For 8 crystals of space group Cmcm that contain sulfur I computed the band gaps with PBEsol in CP2K 2026.2. The table gives the results. The crystal structures had been relaxed with r2SCAN before these calculations. The mean atomic mass is taken from the formula and is not an output of the calculations.

```json
[
  {"crystal": "CaSe4S", "mean atomic mass (u)": 64.7, "band gap (eV)": 0.00},
  {"crystal": "CaSO4", "mean atomic mass (u)": 22.7, "band gap (eV)": 6.00},
  {"crystal": "BaSO4", "mean atomic mass (u)": 38.9, "band gap (eV)": 5.55},
  {"crystal": "CdSO4", "mean atomic mass (u)": 34.7, "band gap (eV)": 3.09},
  {"crystal": "SrNiS2O", "mean atomic mass (u)": 45.3, "band gap (eV)": 0.00},
  {"crystal": "CaPdS2O", "mean atomic mass (u)": 45.3, "band gap (eV)": 0.00},
  {"crystal": "CaTe4S", "mean atomic mass (u)": 97.1, "band gap (eV)": 0.00},
  {"crystal": "MgSO4", "mean atomic mass (u)": 20.1, "band gap (eV)": 5.53}
]
```

Most crystals with a larger band gap have a lower mean atomic mass. One exception is CaSO4: its band gap is larger than that of MgSO4 (6.00 eV against 5.53 eV), yet its mean atomic mass is higher (22.7 u against 20.1 u).